Distance to the site's neighbours, change in volume per atom and substitution energy of point defects in crystals that contain oxygen

For 10 point defects in crystals that contain oxygen, the distance to the site's neighbours, change in volume per atom and substitution energy were calculated with PET-OMat-S+D3(BJ), using UPET. The values are given in the table below.

```
crystal    crystal structure                      defect  mean distance to neighbours (Å)  change in volume (%)  substitution energy (eV)
Mg3Zn5O8                  Cm  Al-doped, cell of 32 atoms                           1.8056                 0.051                    -2.500
LiTaO3                   R3c  Mg-doped, cell of 40 atoms                           2.0932                -0.070                    -0.665
ScZnInO4                 R3m  Ga-doped, cell of 28 atoms                           1.9200                 0.394                    -0.333
MgZn2O3                   Cm  Ga-doped, cell of 36 atoms                           1.8972                 0.293                    -0.293
AlIn3O6                   R3  Cd-doped, cell of 40 atoms                           2.3375                 0.426                     2.049
HfO2                P4_2/nmc  Gd-doped, cell of 24 atoms                           2.2961                 3.039                     2.370
Al3GaO6                   R3  Sn-doped, cell of 40 atoms                           2.0708                 1.213                     2.466
Sr2ZrSnO6               I4/m  Pb-doped, cell of 30 atoms                           2.7630                 0.270                     4.219
Sr3Ti2O7              I4/mmm  Sb-doped, cell of 48 atoms                           1.9785                 1.058                     5.301
KLaTi2O6              P4/mmm  Sb-doped, cell of 40 atoms                           1.9769                 1.276                     5.374
```

Of the crystals listed, Gd-doped HfO2 has the largest change in volume per atom, at 3.039 %, and Mg-doped LiTaO3 the smallest, at -0.070 %. Crystals with a higher substitution energy mostly have a larger change in volume per atom as well. An exception is found in Pb-doped Sr2ZrSnO6 and Cd-doped AlIn3O6: Pb-doped Sr2ZrSnO6 has the higher substitution energy of the two (4.219 eV against 2.049 eV), yet its change in volume per atom is smaller than that of Cd-doped AlIn3O6 (0.270 % against 0.426 %).